# Crystals that contain gold, calculated formation energy and net spin moment per atom

Calculations with r2SCAN in the unnamed plane-wave code gave formation energy and net spin moment per atom for 16 crystals that contain gold, as tabulated below.

```
crystal,structure,formation energy (eV/atom),net moment per atom (μB)
NiAuF6,P3,-1.483,0.164
Th2Co3Au,P-6m2,-0.140,0.598
In4Co7Au,P2/m,0.196,0.834
VAu4,C2/m,-0.092,0.000
Au7Mo,Im-3m,0.242,0.492
NiAu2Pt,P-6m2,0.133,0.203
Co3Au3Sn2,R-3m,0.168,0.591
FeAu7,Im-3m,0.118,0.424
AlFeAu2O4,R-3m,-1.547,0.620
MnAuSb,I-4m2,-0.206,0.000
AuIr,WC type,0.450,0.291
ThCoAu,P6_3/mmc,-0.290,0.346
VAu3,P4/mmm,-0.137,0.000
MnCoAuGe,F-43m,0.027,1.551
Th2CoAu3,P-6m2,-0.506,0.232
NiAuO2,R-3m,-0.780,0.251
```

Mean net spin moment per atom is 0.692 μB for the 6 crystals that contain cobalt and 0.244 μB for the rest. Across these crystals, formation energy and net spin moment per atom vary without a clear connection.